**Calculated gap between filled and empty levels and maximum atomic spin moment for point defects in crystals that contain chlorine**

This table contains calculated values of the gap between filled and empty levels and maximum atomic spin moment for 9 point defects in crystals that contain chlorine. The calculations were made with r2SCAN+rVV10 in VASP. Structures relaxed beforehand with PBE+D3(BJ) were used.

| crystal | crystal structure | defect | gap between filled and empty levels (eV) | max. spin moment of an atom (μB) |
|---|---|---|---|---|
| AlCl3 | C2/m | Cl vacancy (site 2 of 2), +2.4% biaxial strain in the (001) plane, cell of 31 atoms | 1.533 | 0.09 |
| Bi2BrClO2 | Imma | Pb-doped, cell of 24 atoms | 0.068 | 0.18 |
| HfCl4 | P2/c | Cl vacancy (2-fold site), cell of 29 atoms | 1.446 | 0.31 |
| HfNCl | R-3m | 25% O, +1.6% biaxial strain in the (0001) plane | 0.000 | 0.33 |
| MgCl2 | CdI2 type | Au-doped, cell of 27 atoms | 0.533 | 0.47 |
| ScCl3 | R-3 | Te-doped, +1.5% biaxial strain in the (0001) plane, cell of 32 atoms | 1.209 | 0.48 |
| ZrHfCl8 | P2 | S-doped, cell of 30 atoms | 1.393 | 0.51 |
| CrAlCl2O2 | Pmm2 | 25% N | 0.139 | 2.64 |
| MnCl2 | P4_2/nmc | Mn vacancy, cell of 23 atoms | 0.575 | 4.42 |

Among the crystals listed, the maximum atomic spin moment is largest for the Mn vacancy in MnCl2 at 4.42 μB and smallest for the Cl vacancy in AlCl3 at 0.09 μB. No clear relation between the gap between filled and empty levels and the maximum atomic spin moment is seen in this table.